The table below lists the mean nearest-neighbour distance and density of states near the Fermi level of 10 crystals that contain ruthenium, calculated with PBEsol in VASP 6.6.1. The mean atomic mass in the table is not a calculated result but follows directly from the chemical formula. These calculations leave open whether every crystal listed can be made, and several exist only on paper.

| crystal | structure | mean nearest-neighbour distance (Å) | DOS within 0.2 eV of the Fermi level (states/eV per atom) | mean atomic mass (u) |
|---|---|---|---|---|
| AlRuMo2 | Heusler | 2.67 | 1.24 | 80.0 |
| NiRu2 | P-62m | 2.56 | 1.15 | 86.9 |
| NiRuSi | P-62m | 2.43 | 1.10 | 62.6 |
| FeRu | P4/nmm | 2.49 | 1.06 | 78.5 |
| PtRu2W | Amm2 | 2.63 | 0.78 | 145.3 |
| LiLaRu2O6 | P4/mmm | 2.07 | 0.68 | 44.4 |
| RuWN2 | R-3m | 2.14 | 0.59 | 78.2 |
| RuPbO3 | Cmcm | 2.09 | 0.54 | 71.3 |
| TiRuBi2O6 | C2/m | 2.04 | 0.39 | 66.3 |
| NbMn2RuO6 | R3 | 2.00 | 0.37 | 40.0 |

Among these crystals, AlRuMo2 has the largest mean nearest-neighbour distance, at 2.67 Å, and NbMn2RuO6 the smallest, at 2.00 Å. Crystals with a larger mean nearest-neighbour distance tend to have a higher density of states near the Fermi level as well. PtRu2W and NiRuSi run against this tendency. PtRu2W has the larger mean nearest-neighbour distance of the two (2.63 Å and 2.43 Å), while its density of states near the Fermi level is lower (0.78 states/eV per atom and 1.10 states/eV per atom).